Listed below are the density and elastic constant C44 of 9 crystals that contain rhenium. All values were calculated with r2SCAN in the unnamed plane-wave code.

| crystal | density (g/cm³) | C44 (GPa) |
|---|---|---|
| Sr2MgReO6 (Fm-3m) | 6.530 | 82 |
| ReTeS (F-43m) | 8.823 | 54 |
| LiRePb2O6 (Fm-3m) | 9.409 | 57 |
| Fe7RhRe4Si4 (P-43m) | 11.536 | 120 |
| CdRe3Ge2 (P6/mmm) | 12.640 | 61 |
| NbRe2 (CdI2 type) | 16.426 | 150 |
| Ta2Re3 (R-3m) | 19.219 | 157 |
| ReW3 (P4_2/mmc) | 19.372 | 108 |
| Re2W3 (R-3m) | 19.842 | 164 |

The elastic constant C44 ranges from 54 GPa for ReTeS to 164 GPa for Re2W3. As a tendency, a higher elastic constant C44 is found together with a higher density. One exception is LiRePb2O6, whose density (9.409 g/cm³) is higher than that of Sr2MgReO6 (6.530 g/cm³) while its elastic constant C44 (57 GPa) is lower than that of Sr2MgReO6 (82 GPa). Ta2Re3 and ReW3 have nearly the same density (19.219 g/cm³ and 19.372 g/cm³) but clearly different values of elastic constant C44 (157 GPa and 108 GPa).